For 14 crystals of space group P4/mmm, the Young's modulus, maximum zone-centre phonon frequency without LO shift, elastic constant C33 and mean nearest-neighbour distance were calculated with PBE in CP2K 2026.2 and are given in the table.

| crystal | Young's modulus (GPa) | max. phonon at Γ, no LO shift (cm⁻¹) | C33 (GPa) | mean nearest-neighbour distance (Å) |
|---|---|---|---|---|
| HfTaC2 | 519.7 | 629 | 628 | 2.26 |
| ZrSiCN | 362.1 | 593 | 313 | 2.17 |
| YAlN2 | 315.6 | 599 | 335 | 2.30 |
| HfRu2Ge | 185.6 | 227 | 362 | 2.71 |
| Al2CuRh | 167.1 | 351 | 182 | 2.60 |
| ZrZn2Al | 164.7 | 307 | 165 | 2.86 |
| Al2NiCu | 159.5 | 341 | 167 | 2.53 |
| CoIrSi2 | 136.0 | 441 | 294 | 2.46 |
| Sr2NbSbO6 | 118.8 | 645 | 217 | 2.23 |
| Al4CuPt | 112.7 | 312 | 160 | 2.55 |
| GaCd2Ni3 | 110.4 | 235 | 143 | 2.61 |
| GaNi3Hg2 | 89.5 | 227 | 146 | 2.63 |
| Al3Co | 81.8 | 309 | 153 | 2.55 |
| LaPd2Sn | 54.0 | 139 | 99 | 3.08 |

The tendency is clear but not strict: a higher Young's modulus usually means a higher elastic constant C33. Compare ZrZn2Al with Sr2NbSbO6: Young's modulus 164.7 GPa against 118.8 GPa, elastic constant C33 165 GPa against 217 GPa. The Young's modulus of ZrZn2Al is higher, yet its elastic constant C33 is lower. Of all entries, HfTaC2 has the highest Young's modulus, at 519.7 GPa, and LaPd2Sn the lowest, at 54.0 GPa.